Crystals of space group P-43m: computed effective hole mass, effective electron mass and band gap

Below you will find effective hole mass, effective electron mass and band gap of 6 crystals of space group P-43m. The numbers come from mBJ calculations run in VASP. The geometries were taken as relaxed with r2SCAN, a different method from the one used for these results.

| crystal | hole mass (mₑ) | electron mass (mₑ) | band gap (eV) |
|---|---|---|---|
| In4Sb3P | 0.080 | 0.03 | 0.374 |
| Ga3InSb4 | 0.085 | 0.04 | 0.504 |
| In4SbP3 | 0.178 | 0.09 | 0.783 |
| Ga3AlAs4 | 0.211 | 0.11 | 1.753 |
| Y2Mg3As4 | 0.608 | 0.50 | 1.849 |
| Y2Mg3P4 | 0.709 | 0.51 | 2.025 |

- Y2Mg3P4 comes out on top for band gap with 2.025 eV, while In4Sb3P sits at the bottom with 0.374 eV.
- There are no exceptions here: the order by effective electron mass and the order by band gap are identical.
- Taking the 3 crystals that contain indium as one group, their mean band gap is 0.554 eV, while the rest of the table averages 1.876 eV.